### Computed volume per atom, density and maximum zone-centre phonon frequency without LO shift of crystals of space group Cmcm

For 9 crystals of space group Cmcm we calculated the volume per atom, density and maximum zone-centre phonon frequency without LO shift with LDA in CP2K, and the table collects the results. We didn't compute the mean atomic mass. It is set by the formula of each crystal.

```
crystal  mean atomic mass (u)  volume per atom (Å³)  density (g/cm³)  max. phonon at Γ, no LO shift (cm⁻¹)
InI                     120.9                  33.6              6.0                                    94
InBr                     97.4                  29.1              5.6                                   108
AlSb                     74.4                  22.8              5.4                                   249
InCl                     75.1                  26.2              4.8                                   142
CaSn                     79.4                  28.4              4.6                                   190
AlGa                     48.4                  17.6              4.6                                   270
CaGe                     56.4                  23.5              4.0                                   226
C                        12.0                   6.0              3.3                                  1370
Si                       28.1                  21.1              2.2                                   539
```

Of all the crystals here, C has the highest maximum zone-centre phonon frequency without LO shift, at 1370 cm⁻¹, and InI has the lowest, at 94 cm⁻¹. As a rough pattern, crystals with a larger volume per atom tend to have a lower maximum zone-centre phonon frequency without LO shift, though not every pair follows it. One pair that breaks the pattern is CaSn and InCl. The volume per atom of CaSn is 28.4 Å³ and that of InCl is 26.2 Å³, yet the maximum zone-centre phonon frequency without LO shift of CaSn, 190 cm⁻¹, is higher than the 142 cm⁻¹ of InCl.